This table records the calculated minimum direct gap and effective electron mass for 13 crystals of three elements. All calculations were done with optB88-vdW in VASP 6.6.1. Structural relaxation had been carried out earlier with PBEsol, and the relaxed structures were used as given.

```
crystal   structure  minimum direct gap (eV)  electron mass (mₑ)
TaCuS3         Pnma                      0.4                 0.9
TaCu3S4       I-42m                      0.8                 0.5
Al5InAs6       Pmm2                      1.3                 0.2
K2PdCl4      P4/mmm                      1.5                 0.9
Rb2PdCl4     P4/mmm                      1.6                 1.0
B4PN3            Cm                      2.1                 0.4
ScH2F        P4/mmm                      2.2                 1.0
LaH2F        P4/mmm                      2.2                 0.9
KLiTe        P4/nmm                      2.6                 0.2
ScAgO2     P6_3/mmc                      2.8                 0.6
CaSnO3          R-3                      3.5                 0.4
Lu2C2O7        C2/m                      4.3                 1.0
Li3AsO4      Pmn2_1                      4.4                 0.6
```

No clear connection between the effective electron mass and the minimum direct gap was found in this set. The minimum direct gap ranged from 0.4 eV for TaCuS3 to 4.4 eV for Li3AsO4, so these two crystals had the smallest and the largest minimum direct gap in the set.